Crystals of space group Pm-3m that contain oxygen compared by bulk modulus, elastic constant C11 and maximum zone-centre phonon frequency without LO shift

The table below holds calculated values of bulk modulus, elastic constant C11 and maximum zone-centre phonon frequency without LO shift for 10 crystals of space group Pm-3m that contain oxygen. All of them come from PBEsol runs in VASP 6.6.1.

| crystal | bulk modulus (GPa) | C11 (GPa) | max. phonon at Γ, no LO shift (cm⁻¹) |
|---|---|---|---|
| TaO | 285.59 | 624.68 | 529.37 |
| Cr3GaO | 245.05 | 509.51 | 509.00 |
| Sc3InO | 108.11 | 197.09 | 470.97 |
| Sr3ZnO4 | 101.32 | 197.06 | 354.12 |
| Y3MgO | 73.60 | 133.58 | 370.86 |
| Ca3SiO | 65.38 | 139.42 | 355.42 |
| Ca3SnO | 59.97 | 119.30 | 297.57 |
| Li3AuO | 56.71 | 93.98 | 515.37 |
| Sr3SiO | 52.55 | 111.58 | 288.61 |
| Ba3GeO | 42.41 | 83.86 | 191.60 |

Of all entries, TaO reaches the highest bulk modulus (285.59 GPa), while Ba3GeO stays at the lowest (42.41 GPa). The table shows a tendency for the bulk modulus to increase with the elastic constant C11. Ca3SiO breaks the pattern relative to Y3MgO. Its elastic constant C11 is higher (139.42 GPa against 133.58 GPa), and still its bulk modulus is lower (65.38 GPa against 73.60 GPa).